The table below lists the volume per atom and maximum atomic spin moment of 15 crystals that contain tungsten, as calculated with PBE+U in VASP.

```
crystal              volume per atom (Å³)  max. spin moment of an atom (μB)
EuZnW2O8 (P2/c)                      14.2                              6.71
Li4Co3WO8 (R-3m)                      9.7                              2.69
NaNiW2O8 (P-3m1)                     15.7                              1.74
MnW2O6 (P1)                          12.5                              4.65
Li3Co4WO8 (C2/m)                      9.8                              2.69
Sr4CoWO8 (Cmmm)                      14.6                              2.71
MnWO4 (P2/c)                         12.2                              4.62
Ba2NiWO6 (Fm-3m)                     13.7                              1.81
CoCuW2O8 (C2/c)                      11.4                              2.74
ScCrWO6 (P321)                       11.5                              2.94
Ba3V2WO9 (P6_3/mmc)                  14.0                              1.84
MnAu4WO6 (P-1)                       16.9                              3.16
Sr2CoWO6 (P2_1/c)                    13.0                              2.74
Ca4Cr6WO16 (C2)                      16.9                              2.87
Sr4Cr3WO12 (P4/mmm)                  12.3                              2.86
```

Of the crystals in the table, EuZnW2O8 has the largest maximum atomic spin moment, at 6.71 μB, and NaNiW2O8 the smallest, at 1.74 μB. No clear tendency links the volume per atom with the maximum atomic spin moment in this set of crystals.

These calculations say nothing about whether all of the crystals can be made. Some are purely hypothetical and exist only on paper.